## Calculated formation energy and mean nearest-neighbour distance for crystals of space group Pmm2 that contain molybdenum

For 15 crystals of space group Pmm2 that contain molybdenum, the formation energy and mean nearest-neighbour distance were computed at the PBE level with SIESTA 5.4.2. The table gives the results.

| crystal | formation energy (eV/atom) | mean nearest-neighbour distance (Å) |
|---|---|---|
| NbMoN2 | -0.985 | 2.211 |
| Re3Mo | 0.130 | 2.773 |
| Nb2V3Mo3 | -0.052 | 2.657 |
| V3Al2Mo3 | -0.123 | 2.620 |
| W5MoN6 | -0.327 | 2.175 |
| IrMo3 | 0.047 | 2.732 |
| CrMoN2 | -0.612 | 2.099 |
| CuIrWMo | -0.016 | 2.709 |
| Ti2Mo2CN3 | -1.018 | 2.120 |
| Ti3MoSi2Ge2 | -0.377 | 2.656 |
| Ta2V3Mo3 | -0.064 | 2.661 |
| AgIrWMo | 0.206 | 2.776 |
| Mo2SiC | -0.021 | 2.290 |
| Ti2V3Mo3 | -0.056 | 2.624 |
| WMoN2 | -0.439 | 2.180 |

Crystals with a higher formation energy mostly have a larger mean nearest-neighbour distance as well. An exception appears between Mo2SiC (formation energy -0.021 eV/atom, mean nearest-neighbour distance 2.290 Å) and Ti3MoSi2Ge2 (formation energy -0.377 eV/atom, mean nearest-neighbour distance 2.656 Å). The formation energy is higher for Mo2SiC, but its mean nearest-neighbour distance is smaller. W5MoN6 and NbMoN2 do not follow the tendency either. W5MoN6 reaches the higher formation energy of the two (-0.327 eV/atom against -0.985 eV/atom), yet its mean nearest-neighbour distance (2.175 Å) is smaller than that of NbMoN2 (2.211 Å). At the top of the mean nearest-neighbour distance range stands AgIrWMo with 2.776 Å. At the bottom stands CrMoN2 with 2.099 Å.